This table holds calculated maximum atomic spin moment and lattice parameter c for 6 crystals of space group I4_1/amd that contain oxygen. The method was PBE, run in SIESTA 5.4.2.

| crystal | max. spin moment of an atom (μB) | c (Å) |
|---|---|---|
| VO2 | 1.1 | 9.313 |
| Cr2CuO4 | 2.4 | 8.162 |
| Mn2ZnO4 | 3.5 | 9.434 |
| MgCr2O4 | 2.7 | 8.268 |
| ZnCr2O4 | 2.7 | 8.285 |
| V2ZnO4 | 1.6 | 8.552 |

Here the maximum atomic spin moment does not follow the lattice parameter c in any clear pattern. Mn2ZnO4 has the largest maximum atomic spin moment in the table, at 3.5 μB. VO2 has the smallest, at 1.1 μB.